## Computed bulk modulus and density, crystals of space group Imm2

The table below lists the bulk modulus and density of 11 crystals of space group Imm2, which I calculated with SevenNet-l3i5 in SevenNet 0.13.0. The mean atomic mass column comes straight from the formula, not from the calculations.

| crystal | mean atomic mass (u) | bulk modulus (GPa) | density (g/cm³) |
|---|---|---|---|
| CoNiIrSi6 | 53.15 | 153.9 | 6.4 |
| FeCoNi | 57.82 | 219.3 | 8.8 |
| AlB2P3 | 23.59 | 152.3 | 2.8 |
| Ti4Al7Co | 36.61 | 121.4 | 4.0 |
| TiSiGeSnO8 | 32.94 | 213.8 | 5.4 |
| Nb2AsP | 72.93 | 174.8 | 7.1 |
| ScNbFe2Mo2 | 73.58 | 179.6 | 7.8 |
| AlGa2As3 | 65.20 | 61.5 | 4.5 |
| FeCoNiSi6 | 38.00 | 180.3 | 4.9 |
| AlGa2P3 | 43.23 | 78.4 | 3.4 |
| AlGa2N3 | 34.74 | 177.4 | 5.1 |

Sorting by bulk modulus roughly sorts by density too, since higher bulk moduli tend to come with higher densities. AlB2P3 and AlGa2As3 go against this. AlB2P3 has the higher bulk modulus of the two, 152.3 GPa compared with 61.5 GPa, but its density, 2.8 g/cm³, is lower than the 4.5 g/cm³ of AlGa2As3. FeCoNiSi6 and CoNiIrSi6 also go against the trend: FeCoNiSi6 has the higher bulk modulus (180.3 GPa against 153.9 GPa), yet its density is lower, 4.9 g/cm³ against 6.4 g/cm³ for CoNiIrSi6. Of all entries, FeCoNi comes out with the highest bulk modulus (219.3 GPa). The lowest bulk modulus is that of AlGa2As3, at 61.5 GPa. The bulk modulus is almost equal for ScNbFe2Mo2 and FeCoNiSi6, 179.6 GPa against 180.3 GPa, yet the density differs clearly, 7.8 g/cm³ against 4.9 g/cm³.